## Sheets that contain tin: minimum direct gap and mean nearest-neighbour distance

Each row is one of 9 sheets that contain tin, with its calculated minimum direct gap and mean nearest-neighbour distance. The method was r2SCAN+rVV10, and the program was the unnamed code.

| crystal | form | minimum direct gap (eV) | mean nearest-neighbour distance (Å) |
|---|---|---|---|
| Sn3Se3S | single layer | 0.9 | 2.6423 |
| TiSnS4 | single layer | 1.0 | 2.4717 |
| GeSnBi4Te8 | single layer | 1.1 | 3.0393 |
| SnSeS | 3 layers | 1.3 | 2.6277 |
| PtSn2Se3S3 | 2 layers | 1.4 | 2.5175 |
| SrSnO2 | single layer | 1.4 | 2.1843 |
| SnS | 3 layers | 1.6 | 2.6095 |
| SnPbO2 | single layer | 2.9 | 2.2048 |
| GeSnO2 | single layer | 3.0 | 2.0318 |

Sort the rows by mean nearest-neighbour distance, and the minimum direct gap mostly falls. SnSeS and TiSnS4 go against this. SnSeS has the larger mean nearest-neighbour distance (2.6277 Å against 2.4717 Å) but the larger minimum direct gap (1.3 eV against 1.0 eV).